Let's start with the table. It has 11 crystals of space group P2/m, and the shear modulus, Poisson's ratio, density and longitudinal speed of sound for each come from calculations with PET-MAD-S 1.6 in UPET 0.3.1.

| crystal | shear modulus (GPa) | Poisson's ratio | density (g/cm³) | longitudinal speed of sound (km/s) |
|---|---|---|---|---|
| VW2MoSi8 | 168.3 | 0.1637 | 7.8 | 7.318 |
| HfTaC2 | 154.7 | 0.2317 | 13.6 | 5.707 |
| ZrHfTi6N8 | 148.3 | 0.2467 | 6.9 | 8.024 |
| Sc5InN6 | 145.4 | 0.1972 | 5.1 | 8.701 |
| YSc4InN6 | 134.4 | 0.2000 | 5.4 | 8.178 |
| TiNbRu2O8 | 83.8 | 0.3296 | 6.0 | 7.396 |
| TaNbRe2 | 79.2 | 0.3121 | 16.6 | 4.174 |
| Sc2InBN4 | 58.8 | 0.2683 | 4.4 | 6.511 |
| Ti4Si3Ge | 39.9 | 0.3600 | 4.9 | 6.118 |
| BaSrSi4 | 32.5 | 0.2391 | 3.8 | 4.985 |
| CaZn2AsP | 25.8 | 0.3076 | 4.3 | 4.667 |

There's a tendency here. Where the density is higher, the shear modulus is usually higher as well. Against the trend, TaNbRe2 has a higher density than ZrHfTi6N8, 16.6 g/cm³ against 6.9 g/cm³, and a shear modulus that is lower, 79.2 GPa against 148.3 GPa. The density spans from 3.8 g/cm³ for BaSrSi4 up to 16.6 g/cm³ for TaNbRe2.